# Band gap, volume per atom and density of crystals of space group Cmcm that contain bromine

The table below lists the band gap, volume per atom and density of 12 crystals of space group Cmcm that contain bromine, all calculated with PBEsol in VASP.

```
crystal,band gap (eV),volume per atom (Å³),density (g/cm³)
CsAu2Br3,1.282,32.005,6.6
CsAg2BrCl2,2.166,30.516,4.5
NaIBr2O2,1.996,25.761,3.7
NaBBr4,4.189,30.156,3.2
Cu2AgBr3,0.840,24.947,5.3
Ag2AuBr3,0.000,23.658,7.6
NaCu2Br3,1.363,25.118,4.3
AuBr,0.000,21.928,10.5
CsAg2Br3,2.086,32.986,4.9
NaBr,3.616,27.226,3.1
TlCu2Br3,1.791,25.873,6.1
LiH2BrO,4.481,12.227,2.8
```

Looking at the density, the values span from 2.8 g/cm³ for LiH2BrO to 10.5 g/cm³ for AuBr. The band gap and the density broadly move in opposite directions here, with a larger band gap typically paired with a lower density. CsAg2BrCl2 and NaIBr2O2 break the pattern: CsAg2BrCl2 has the larger band gap of the two (2.166 eV versus 1.996 eV), and still its density (4.5 g/cm³) is higher than that of NaIBr2O2 (3.7 g/cm³). The same happens with CsAg2Br3 and NaCu2Br3: although the band gap of CsAg2Br3 is larger (2.086 eV compared with 1.363 eV), the density of CsAg2Br3 is higher, at 4.9 g/cm³ against 4.3 g/cm³ for NaCu2Br3. The 3 crystals that contain gold have a mean density of 8.2 g/cm³, while the others average 4.2 g/cm³.